**Crystals of space group Amm2: formation energy, density and volume per atom**

For 16 crystals of space group Amm2, the formation energy, density and volume per atom given below were calculated at the PET-OMat-S level using UPET 0.3.1. The values of mean atomic mass derive from the composition, not from the calculations.

```
crystal     formation energy (eV/atom)  density (g/cm³)  volume per atom (Å³)  mean atomic mass (u)
Co4NiPd3                         0.056            10.03                  12.7                 76.71
CoRu7                            0.046            11.87                  13.4                 95.80
Mg6CuSb                         −0.033             3.19                  21.6                 41.39
NiCu2Sn                         −0.061             9.13                  13.8                 76.12
Ni5AgSn2                        −0.068             9.56                  13.9                 79.84
In4Sb3P                         −0.107             5.25                  33.9                106.94
Cu6SbAsSe8                      −0.118             5.53                  22.7                 75.61
TaNb4C5                         −0.155             8.68                  11.7                 61.26
TaNb2C3                         −0.168             9.52                  11.7                 67.13
Fe3Ni5Pt4                       −0.176            13.36                  12.9                103.44
TiTaNb5Ru7                      −0.279            10.43                  15.9                100.06
Cd3PbTe4                        −0.376             5.55                  39.4                131.85
ZrTiSi4                         −0.594             4.46                  15.6                 41.91
Ta2VCN2                         −0.850            11.23                  11.2                 75.48
Ta5Nb3N8                        −1.096            12.43                  10.8                 80.97
CsPbCl3                         −1.710             4.03                  36.8                 89.29
```

In terms of volume per atom, Cd3PbTe4 (39.4 Å³) and Ta5Nb3N8 (10.8 Å³) mark the two ends of the range. Crystals with a larger volume per atom tend to have a lower density.

The tendency does not hold for TiTaNb5Ru7 and TaNb4C5. Although TiTaNb5Ru7 has a larger volume per atom (15.9 Å³, against 11.7 Å³ for TaNb4C5), its density of 10.43 g/cm³ is higher than the 8.68 g/cm³ of TaNb4C5. That TiTaNb5Ru7 is denser than TaNb4C5 while having the larger volume per atom is explained by atomic mass alone. Its atoms average 100.06 u, whereas those of TaNb4C5 average 61.26 u. Cd3PbTe4 and Mg6CuSb also do not follow the trend. The volume per atom is larger for Cd3PbTe4 (39.4 Å³) than for Mg6CuSb (21.6 Å³), while the density of Cd3PbTe4 (5.55 g/cm³) is higher than that of Mg6CuSb (3.19 g/cm³). The higher density of Cd3PbTe4 relative to Mg6CuSb arises despite its larger volume per atom. The explanation lies wholly in the mean atomic mass, which is 131.85 u for Cd3PbTe4 and 41.39 u for Mg6CuSb. Of the crystals listed, 5 contain tantalum. Their mean volume per atom is 12.3 Å³, while that of the others is 21.5 Å³. With volume per atom values of 15.9 Å³ and 15.6 Å³, TiTaNb5Ru7 and ZrTiSi4 are close in this respect. Their density, however, is 10.43 g/cm³ and 4.46 g/cm³ respectively.

These results do not indicate whether each crystal can actually be prepared. Some of the crystals exist only in calculations.